Overview of crystals of three elements with calculated birefringence, refractive index and minimum optical phonon frequency

The values in this table come from r2SCAN+D4 calculations in the unnamed plane-wave code and cover the birefringence, refractive index and minimum optical phonon frequency of 7 crystals of three elements.

```
crystal,structure,"birefringence, extraordinary less ordinary index",long-wavelength refractive index,min. optical phonon at Γ (cm⁻¹)
SrSiO3,cubic perovskite,0.00,1.9,257.68
Ca2MgO3,P-3m1,0.00,1.9,168.17
RbZnF3,cubic perovskite,0.00,1.5,125.94
LiH2N,I-4,0.01,1.6,120.09
Ca2CdO3,P-3m1,-0.03,2.0,111.74
Zn4SeS3,P-43m,0.00,2.4,83.56
AlAuS2,P6_3/mmc,0.35,2.7,33.09
```

In general, the minimum optical phonon frequency falls as the refractive index rises, although not in every case. Counter to this tendency, the minimum optical phonon frequency of SrSiO3 (257.68 cm⁻¹) is higher than that of RbZnF3 (125.94 cm⁻¹), even though the refractive index of SrSiO3 is higher (1.9 vs 1.5).